### Calculated work function and density of states near the Fermi level of films that contain tantalum

For 11 films that contain tantalum, the work function and density of states near the Fermi level were calculated with PBEsol using VASP 6.6.1. The results are collected in the following table.

```
crystal           crystal structure                     film  work function (eV)  DOS within 0.2 eV of the Fermi level (states/eV per atom)
Hf2Ta3(001)                       –   9 Å, Hf at the surface               3.486                                                        1.2
TaCo2Si3(111)                     –  12 Å, Ta at the surface               3.759                                                        0.3
Sc2TaNbGa4(110)                   –   8 Å, Ta at the surface               3.837                                                        0.8
TaNbSi4(0001)                     –   9 Å, Nb at the surface               4.093                                                        0.7
TaNbAl6(010)                   C2/m                    7.7 Å               4.405                                                        0.6
TaNbC2(10-10)                     –    8 Å, C at the surface               4.665                                                        0.4
Ta5Nb9W6(110)                     –   12 Å, W at the surface               4.765                                                        1.2
Ta7Si2C5(11-20)                   –  11 Å, Si at the surface               4.854                                                        0.8
Ta2V(001)                      Fmmm                   13.3 Å               4.875                                                        1.3
HfTa2Pt2Si4(001)                  –  13 Å, Pt at the surface               4.934                                                        0.6
TaSiC2(10-10)                P6_3mc                    8.3 Å               4.971                                                        0.2
```

No crystal in the table exceeds the work function of TaSiC2(10-10), which is 4.971 eV, and none falls below that of Hf2Ta3(001), which is 3.486 eV. Sorting the crystals by density of states near the Fermi level does not bring out any consistent trend in the work function. Dividing the table into the 3 crystals that contain carbon and the remainder gives mean work functions of 4.830 eV and 4.269 eV, respectively.